**Films with (11-20) faces: electron affinity, band gap and ionisation energy**

The table lists 9 films with (11-20) faces with their electron affinity, band gap and ionisation energy. I calculated all values with PBEsol in CP2K. Before these calculations, all structures were relaxed with LDA.

| crystal | crystal structure | film | electron affinity (eV) | band gap (eV) | ionisation energy (eV) |
|---|---|---|---|---|---|
| InBP2(11-20) | R3m | 5.4 Å | 4.1 | 0.2 | 4.306 |
| Al3GaAsP3(11-20) | R3m | 5.8 Å | 5.2 | 0.3 | 5.457 |
| Pb3TeSeS(11-20) | P3m1 | 6.4 Å | 4.0 | 0.4 | 4.338 |
| Al2Ga2As3P(11-20) | R3m | 9.8 Å | 4.4 | 0.7 | 5.088 |
| AlGa4P5(11-20) | R3m | 7.6 Å | 4.4 | 1.1 | 5.494 |
| YScAlN3(11-20) | P3m1 | 6.3 Å | 2.1 | 1.3 | 3.367 |
| InGaZnO4(11-20) | R3m | 8.2 Å | 4.6 | 1.4 | 6.036 |
| LiNbO3(11-20) | R3c | 7.6 Å | 4.6 | 2.7 | 7.304 |
| Sr2CaF6(11-20) | P-3m1 | 5.9 Å | 0.7 | 5.6 | 6.259 |

As a rule, the ionisation energy is higher where the band gap is larger, with some exceptions. I note an exception in YScAlN3(11-20) and Al3GaAsP3(11-20). The band gap is 1.3 eV for YScAlN3(11-20) and 0.3 eV for Al3GaAsP3(11-20), and the ionisation energy is 3.367 eV and 5.457 eV, so the ionisation energy of YScAlN3(11-20) is lower. The crystals that contain phosphorus, 4 in number, average 0.6 eV in band gap, while the rest average 2.3 eV.